The table below holds mean nearest-neighbour distance and surface energy for 7 films with (001) faces that contain palladium. All values were calculated with EAM using LAMMPS.

| crystal | crystal structure | film | mean nearest-neighbour distance (Å) | surface energy (J/m²) |
|---|---|---|---|---|
| Ni3Pd2(001) | C2/m | 10.9 Å | 2.515 | 1.76 |
| Pd3Pt2(001) | Immm | 7.0 Å | 2.667 | 1.75 |
| Ni2Pd(001) | C2/c | 10.5 Å | 2.539 | 1.56 |
| AuPd2(001) | Cmcm | 7.9 Å | 2.731 | 1.41 |
| Pd2Pt(001) | I4/mmm | 11.9 Å | 2.733 | 1.39 |
| Pd(001) | fcc | 17.7 Å | 2.724 | 1.36 |
| Ag2Pd(001) | Immm | 8.6 Å | 2.785 | 1.13 |

Of all entries, Ni3Pd2(001) has the highest surface energy and Ag2Pd(001) the lowest (1.76 J/m² and 1.13 J/m²). Crystals with a higher surface energy mostly have a smaller mean nearest-neighbour distance. Counterexample: surface energy of Pd3Pt2(001) is higher than that of Ni2Pd(001) (1.75 J/m², 1.56 J/m²), yet the mean nearest-neighbour distance of Pd3Pt2(001) is larger (2.667 Å, 2.539 Å).